**Table of minimum direct gap, mean nearest-neighbour distance and density for crystals that contain copper**

Each row gives one of 12 crystals that contain copper, with the minimum direct gap, mean nearest-neighbour distance and density calculated with r2SCAN in VASP.

```
crystal                minimum direct gap (eV)  mean nearest-neighbour distance (Å)  density (g/cm³)
Sc4Cu4Se7S (Imm2)                         1.57                               2.4319             4.44
ZnCu2O4 (I4_1/amd)                        0.72                               1.8547             5.57
KTaCu2Se4 (Ama2)                          1.91                               2.5526             5.24
Tl3Cu5O4 (C2)                             1.10                               2.0066             7.61
Al2CuAuS4 (I-4)                           1.72                               2.2967             4.71
Rb2TiCu2S4 (P4_2/mcm)                     2.13                               2.5577             3.79
LiCu7O4 (C2/m)                            1.11                               1.8318             5.61
AlInCu2O4 (P2/m)                          1.51                               1.8911             5.87
SrLuCuS3 (Cmcm)                           1.75                               2.4931             5.54
MgCu2S2 (P-4m2)                           0.54                               2.4101             4.17
Al4Cu4Se7S (Imm2)                         1.25                               2.3640             4.65
ScCuSn2O6 (Amm2)                          0.50                               2.0074             5.61
```

Tl3Cu5O4 has the highest density in the table (7.61 g/cm³). The lowest belongs to Rb2TiCu2S4 (3.79 g/cm³). A higher density mostly goes with a smaller mean nearest-neighbour distance. KTaCu2Se4 runs against this: its density is higher than that of MgCu2S2 (5.24 g/cm³ against 4.17 g/cm³), yet its mean nearest-neighbour distance is larger (2.5526 Å against 2.4101 Å). Likewise, SrLuCuS3 does not follow the tendency relative to Al4Cu4Se7S. Its density is higher (5.54 g/cm³ against 4.65 g/cm³), and its mean nearest-neighbour distance is nevertheless larger (2.4931 Å against 2.3640 Å). Crystals that contain oxygen, 5 in number, average 6.05 g/cm³ in density. The remaining ones average 4.65 g/cm³. With almost equal density, 5.61 g/cm³ for LiCu7O4 and 5.54 g/cm³ for SrLuCuS3, the two differ clearly in mean nearest-neighbour distance: 1.8318 Å against 2.4931 Å.